## Computed minimum optical phonon frequency, static permittivity, electronic permittivity and maximum zone-centre phonon frequency without LO shift for a set of crystals of space group Cmmm

For 19 crystals of space group Cmmm, the minimum optical phonon frequency, static permittivity, electronic permittivity and maximum zone-centre phonon frequency without LO shift were calculated with PBEsol using VASP 6.6.1. The results are given in the table below.

| crystal | min. optical phonon at Γ (cm⁻¹) | static relative permittivity | electronic relative permittivity | max. phonon at Γ, no LO shift (cm⁻¹) |
|---|---|---|---|---|
| SiGeSn2O8 | 120 | 13.3 | 4.4 | 800.9 |
| HfSiO4 | 142 | 21.8 | 4.3 | 852.7 |
| ZrHf2TiO8 | 81 | 53.6 | 5.5 | 792.2 |
| Mg7ZnS8 | 83 | 18.6 | 5.9 | 355.9 |
| ScSbO4 | 112 | 14.5 | 4.6 | 755.2 |
| SiGe2SnO8 | 148 | 14.7 | 4.2 | 832.7 |
| Hf2GeSnO8 | 82 | 18.7 | 4.6 | 781.1 |
| Mg3PbSe2S2 | 57 | 61.5 | 8.3 | 288.6 |
| Si3SnO8 | 177 | 13.8 | 3.8 | 892.9 |
| HfSnO4 | 119 | 17.0 | 4.5 | 769.2 |
| TiGe3O8 | 119 | 24.5 | 5.2 | 810.4 |
| Hf3SiO8 | 69 | 34.5 | 4.6 | 829.9 |
| HfSn3O8 | 97 | 14.5 | 4.5 | 753.4 |
| MgZnO2 | 63 | 7.1 | 3.6 | 589.6 |
| HfGeO4 | 132 | 20.3 | 4.7 | 799.8 |
| ZrSiO4 | 134 | 27.9 | 4.6 | 833.9 |
| Mg3CdF8 | 64 | 6.2 | 2.2 | 509.0 |
| La4TeSO4 | 48 | 41.0 | 6.4 | 534.9 |
| Ca3CdO4 | 108 | 15.8 | 4.3 | 468.3 |

The highest static permittivity in the set belonged to Mg3PbSe2S2, at 61.5, while Mg3CdF8 had the lowest static permittivity, at 6.2. A tendency was seen for the static permittivity to be higher in crystals with a higher electronic permittivity.

An exception was ScSbO4, whose electronic permittivity of 4.6 exceeded the 4.3 of HfSiO4, while its static permittivity of 14.5 was lower than the 21.8 of HfSiO4. An additional deviation was observed between Mg7ZnS8 and Hf3SiO8. Compared with Hf3SiO8, Mg7ZnS8 showed a higher electronic permittivity (5.9 against 4.6), while its static permittivity was lower (18.6 against 34.5). The mean static permittivity was 40.4 among the 3 crystals that contain sulfur and 19.9 among those that did not. Replacing one element by the next one down its group lowered the static permittivity at every step: HfSiO4 21.8, HfGeO4 20.3, HfSnO4 17.0.